Let me start with what is in the table: 7 point defects in crystals that contain sulfur and their outward shift of the neighbours, defect formation energy and gap between filled and empty levels, each value from an unnamed-code calculation with PBE.

| crystal | crystal structure | defect | mean outward shift of neighbours (Å) | defect formation energy (eV) | gap between filled and empty levels (eV) |
|---|---|---|---|---|---|
| WMoS4 | – | W-on-Mo antisite, sheet, cell of 36 atoms | 0.0 | 0.19 | 1.69 |
| Zn2SeS | P-4m2 | Zn-on-Se antisite, cell of 32 atoms | -0.1 | 3.59 | 1.17 |
| Al2S3 | P6_1 | Al vacancy (5-fold site), cell of 29 atoms | -0.1 | 5.30 | 0.39 |
| Ge4Se7S | C2 | S-on-Se antisite (site 3 of 4), cell of 36 atoms | 0.0 | -0.08 | 1.74 |
| CdHgTeS | P3m1 | Hg vacancy, cell of 35 atoms | 0.0 | 1.70 | 0.00 |
| Pt4Se7S | – | Pt-on-Se antisite (site 1 of 5), sheet, cell of 24 atoms | 0.0 | 1.98 | 1.24 |
| GeS | – | S-on-Ge antisite, sheet, cell of 32 atoms | 0.2 | 1.15 | 1.49 |

Nothing in the table has a gap between filled and empty levels above that of the S-on-Se antisite in Ge4Se7S, 1.74 eV, or below that of the Hg vacancy in CdHgTeS, 0.00 eV. On the whole, defect formation energy and gap between filled and empty levels pull in opposite directions, in the sense that crystals whose defect formation energy is higher mostly have a smaller gap between filled and empty levels. One exception is the Zn-on-Se antisite in Zn2SeS against the Hg vacancy in CdHgTeS: the Zn-on-Se antisite in Zn2SeS has the higher defect formation energy (3.59 eV against 1.70 eV), yet its gap between filled and empty levels is larger, 1.17 eV against 0.00 eV. Energies of the defects are for atoms exchanged with the pure elements, and the defects are neutral.